# Calculated band gap, density of states near the Fermi level and mean nearest-neighbour distance for films that contain antimony

The table below lists the band gap, density of states near the Fermi level and mean nearest-neighbour distance of 13 films that contain antimony, calculated with PBEsol in VASP 6.6.1.

```
crystal          crystal structure                     film  band gap (eV)  DOS within 0.2 eV of the Fermi level (states/eV per atom)  mean nearest-neighbour distance (Å)
CoCuSbAs(11-20)               P3m1                    5.7 Å           0.00                                                        0.8                                2.366
Al3SbP2(110)                     –  12 Å, Sb at the surface           0.00                                                        0.1                                2.388
Co2Sb(100)                  P4/nmm                    3.7 Å           0.00                                                        1.1                                2.390
HfNi2Sb(10-10)            P6_3/mmc                    7.2 Å           0.00                                                        0.6                                2.421
Pd3Sb2As4(001)                   –   9 Å, Sb at the surface           0.00                                                        0.4                                2.472
Cr2SbAs(100)                Pmn2_1                    5.5 Å           0.00                                                        0.6                                2.498
NiSnSb2(11-20)                 R3m                    8.4 Å           0.00                                                        0.6                                2.547
CrSb(11-20)              NiAs type                    7.9 Å           0.00                                                        0.6                                2.652
CaMn2Sb2(11-20)              P-3m1                    4.2 Å           0.00                                                        0.8                                2.691
CeAgSb2(100)                P4/nmm                    4.4 Å           0.00                                                        1.9                                2.864
Ag3Sb(100)                    Pmmn                    9.6 Å           0.00                                                        0.2                                2.887
SnSb3(0001)                      –  15 Å, Sn at the surface           0.00                                                        0.7                                2.928
YSb(001)                 rock salt                   15.3 Å           0.00                                                        0.1                                3.022
```

The mean nearest-neighbour distance ranged from 2.366 Å for CoCuSbAs(11-20) to 3.022 Å for YSb(001). The density of states near the Fermi level did not follow the mean nearest-neighbour distance in any evident way. Al3SbP2(110) and Co2Sb(100) had nearly the same mean nearest-neighbour distance (2.388 Å and 2.390 Å) but clearly different density of states near the Fermi level: 0.1 states/eV per atom against 1.1 states/eV per atom.